Below are SG4 values of mean nearest-neighbour distance, Fermi velocity and minimum optical phonon frequency for 6 crystals of two elements, obtained with VASP 6.6.1.

| crystal | structure | mean nearest-neighbour distance (Å) | mean Fermi velocity (×10⁵ m/s) | min. optical phonon at Γ (cm⁻¹) |
|---|---|---|---|---|
| AlP | P6_3/mmc | 2.3409 | 4.414 | -228.7 |
| AuSn | NiAs type | 2.8075 | 11.354 | 55.5 |
| AlSb | Cmcm | 2.8019 | 8.979 | 60.5 |
| PdSn | NiAs type | 2.7209 | 8.197 | 114.0 |
| NiSn | NiAs type | 2.5494 | 6.930 | 141.6 |
| RhSn | NiAs type | 2.6625 | 7.775 | 150.5 |

The mean nearest-neighbour distance is largest for AuSn, at 2.8075 Å, and smallest for AlP, at 2.3409 Å. Ordering by mean nearest-neighbour distance or by Fermi velocity gives the identical sequence. Imaginary phonon frequencies appear in the table with a negative sign. Their presence indicates that this form of the structure is not stable.